# Ionisation energy and surface energy across films that contain oxygen, calculated values

I ran r2SCAN+D4 calculations in the unnamed code for 9 films that contain oxygen and collected their ionisation energy and surface energy in the table below.

```
crystal,crystal structure,film,ionisation energy (eV),surface energy (J/m²)
Ba2Cu2O3(100),C2/m,19.4 Å,3.462,0.622
Ba2Sr2P2O(100),I4/mmm,12.1 Å,2.239,0.909
SrCu2O3(100),Pmmn,4.0 Å,4.458,1.164
Th2CeO6(001),Immm,11.7 Å,4.658,1.516
LaAlO3(11-20),R-3c,5.4 Å,5.929,1.539
MgO(11-20),wurtzite,9.9 Å,5.861,1.627
SrZnO2(010),Pnma,5.0 Å,4.093,1.684
Al2Ga2SiO8(001),C2/m,7.5 Å,6.857,1.784
MgZn4O5(100),C2/m,13.0 Å,4.838,2.460
```

- I find the highest surface energy for MgZn4O5(100), 2.460 J/m², and the lowest surface energy for Ba2Cu2O3(100), 0.622 J/m².
- In general, a higher ionisation energy goes with a higher surface energy in this set, with some exceptions.
- An example against the trend: Th2CeO6(001) has a higher ionisation energy than SrZnO2(010), 4.658 eV compared with 4.093 eV, and still a lower surface energy, 1.516 J/m² compared with 1.684 J/m².